We calculated the mean nearest-neighbour distances of 8 crystals that contain bismuth with PBEsol, using GPAW 26.7.0, and the results are collected in the table. The mean atomic mass comes straight from the formula and is not an outcome of the calculations.

```
crystal,structure,mean atomic mass (u),mean nearest-neighbour distance (Å)
Ge2BiSb3Te8,Cm,124,2.957
BiSb,CsCl type,165,3.313
TiFe2BiO6,R3,46,1.987
LaAl2BiO6,Imm2,50,2.000
Cs2Pb3Bi,R-3m,183,3.572
K2CuBiF6,P4/mmm,46,2.326
Rb2Pb3Bi,R-3m,167,3.525
SnPbBi2O6,R-3,84,2.168
```

The mean atomic mass and the mean nearest-neighbour distance tend to move together. A higher mean atomic mass usually comes with a larger mean nearest-neighbour distance, but not in every case. One exception is LaAl2BiO6 compared with K2CuBiF6. Although the mean atomic mass of LaAl2BiO6 is higher, at 50 u against 46 u, its mean nearest-neighbour distance of 2.000 Å is smaller than the 2.326 Å of K2CuBiF6. Of all the crystals listed, Cs2Pb3Bi has the largest mean nearest-neighbour distance (3.572 Å) and TiFe2BiO6 the smallest (1.987 Å).